The table lists the effective electron mass, effective hole mass and volume per atom of 10 crystals of four elements, as calculated with PBEsol in CP2K 2026.2.

| crystal | electron mass (mₑ) | hole mass (mₑ) | volume per atom (Å³) |
|---|---|---|---|
| KLiTa2O6 (C2) | 1.84 | 1.514 | 13.636 |
| BaCaTi2O6 (Amm2) | 0.65 | 1.203 | 12.242 |
| Sr2HfTiO6 (P4mm) | 0.63 | 1.241 | 12.898 |
| ScInCu2O4 (P312) | 0.59 | 3.549 | 13.350 |
| Hf2SiSnO8 (I-4m2) | 0.58 | 3.096 | 11.883 |
| Al2GaInO6 (R3) | 0.29 | 1.764 | 9.845 |
| Rb2TlBiCl6 (Fm-3m) | 0.26 | 0.169 | 36.203 |
| Si2SnPbO8 (Pmmm) | 0.17 | 1.665 | 10.692 |
| Zn4CdSe2S3 (R3m) | 0.12 | 0.300 | 21.846 |
| Al2GaSbAs2 (I-4m2) | 0.06 | 0.133 | 25.464 |

The volume per atom ranges from 9.845 Å³ for Al2GaInO6 to 36.203 Å³ for Rb2TlBiCl6. The volume per atom mostly decreases as the effective hole mass increases. This does not hold for ScInCu2O4 and Si2SnPbO8. The effective hole mass of ScInCu2O4 is larger, 3.549 mₑ against 1.665 mₑ, while its volume per atom is larger, 13.350 Å³ against 10.692 Å³. The mean volume per atom is 12.078 Å³ for the 7 crystals that contain oxygen and 27.838 Å³ for all others in the table.